# Calculated maximum atomic spin moments: crystals of four elements

The table below collects the maximum atomic spin moments for 6 crystals of four elements, computed with MS2 in VASP. For the structures, we used ones already relaxed with LDA, a separate method from the one used here. Unlike the other columns, the mean atomic mass follows from the formula alone.

\begin{tabular}{lrrr}
\hline
crystal & structure & mean atomic mass (u) & max. spin moment of an atom (μB) \\
\hline
Mn2Al2SnPb & P4mm & 81.62 & 1.854 \\
Mn2Al2GePb & P4mm & 73.94 & 1.826 \\
Mn2Al2SiPb & P4mm & 66.52 & 1.760 \\
La2TiVO6 & Fm-3m & 47.26 & 1.829 \\
Sr2ZrRuO6 & I4/m & 46.35 & 1.427 \\
Sr2ZrRuO6 & P4/mcc & 46.35 & 1.418 \\
\hline
\end{tabular}

On the whole, maximum atomic spin moment and mean atomic mass go up together, in the sense that crystals whose maximum atomic spin moment is larger mostly have a higher mean atomic mass. Take La2TiVO6 and Mn2Al2GePb, though. The maximum atomic spin moment of La2TiVO6 is larger, 1.829 μB to 1.826 μB, but its mean atomic mass, at 47.26 u, is lower than the 73.94 u of Mn2Al2GePb.